## Density of states near the Fermi level and Young's modulus of crystals that contain lithium

Here we look at 13 crystals that contain lithium. For each one, r2SCAN calculations in GPAW 26.7.0 gave the density of states near the Fermi level and Young's modulus shown in the table.

```
crystal      structure  DOS within 0.2 eV of the Fermi level (states/eV per atom)  Young's modulus (GPa)
LiPt         CsCl type                                                      0.325                 127.84
LiMgPtSn         F-43m                                                      0.258                 118.42
Li2AlPt          F-43m                                                      0.327                 106.31
LiInGe    half-Heusler                                                      0.009                  98.00
Li2InNi          F-43m                                                      0.449                  77.62
LiPd2Sn        Heusler                                                      0.378                  72.15
LiInSn    half-Heusler                                                      0.028                  67.29
Li2InPt          F-43m                                                      0.339                  67.11
LiInAg2        Heusler                                                      0.266                  54.72
Li2CdGe        Heusler                                                      0.323                  48.77
LiZn         CsCl type                                                      0.290                  47.46
Li2CdSi        Heusler                                                      0.323                  46.61
Li3Ag            Fm-3m                                                      0.342                  20.87
```

Start with the extremes: the Young's modulus is highest for LiPt, at 127.84 GPa, and lowest for Li3Ag, at 20.87 GPa. There is no clear tendency between density of states near the Fermi level and Young's modulus among these crystals.